Cobalt-doped crystals, calculated substitution energy and change in volume per atom

Given below: substitution energy and change in volume per atom of 18 cobalt-doped crystals. All values were calculated with SevenNet-l3i5, using SevenNet 0.13.0.

| crystal | crystal structure | defect | substitution energy (eV) | change in volume (%) |
|---|---|---|---|---|
| AlNi | R-3m | Co-doped, cell of 32 atoms | 0.3 | 0.0 |
| Si5C | P3m1 | Co-doped, cell of 24 atoms | 0.3 | −1.8 |
| VIr3 | Cu3Au type | Co-doped, cell of 32 atoms | 0.3 | −0.7 |
| NiSi2 | fluorite | Co-doped, cell of 24 atoms | −0.5 | −0.9 |
| PdSe2 | Pa-3 | Co-doped, cell of 24 atoms | 0.0 | −2.5 |
| LaRu2P2 | I4/mmm | Co-doped, cell of 25 atoms | 0.2 | −0.7 |
| FeNi3B4 | Pm | Co-doped, cell of 32 atoms | 0.0 | −0.2 |
| LiGa2Pd | Heusler | Co-doped, cell of 32 atoms | 0.9 | −1.8 |
| ThOs2Si2 | I4/mmm | Co-doped, cell of 25 atoms | −0.1 | −1.1 |
| ZrCuSiP | P4/nmm | Co-doped, cell of 32 atoms | −0.6 | −0.7 |
| GaCuTe2 | R-3m | Co-doped, cell of 28 atoms | −0.1 | −0.5 |
| SrPdPtAs2 | Cmme | Co-doped, cell of 30 atoms | 0.5 | −1.9 |
| ScAlGa2N4 | P-42m | Co-doped, cell of 32 atoms | 4.3 | 0.1 |
| PtIr7 | Cmmm | Co-doped, cell of 32 atoms | −0.6 | −0.9 |
| MnB2 | P6/mmm | Co-doped, cell of 24 atoms | 0.6 | 0.2 |
| Al5Ni2 | P6_3/mmc | Co-doped, cell of 28 atoms | −0.2 | −0.3 |
| Ru | fcc | Co-doped, cell of 27 atoms | 0.2 | −0.8 |
| LiH | rock salt | Co-doped, cell of 54 atoms | 0.7 | −1.1 |

Change in volume per atom: maximum 0.2 % (Co-doped MnB2), minimum −2.5 % (Co-doped PdSe2). No clear link between change in volume per atom and substitution energy is visible here. Defect energies are given for neutral defects, with atoms exchanged with the pure elements.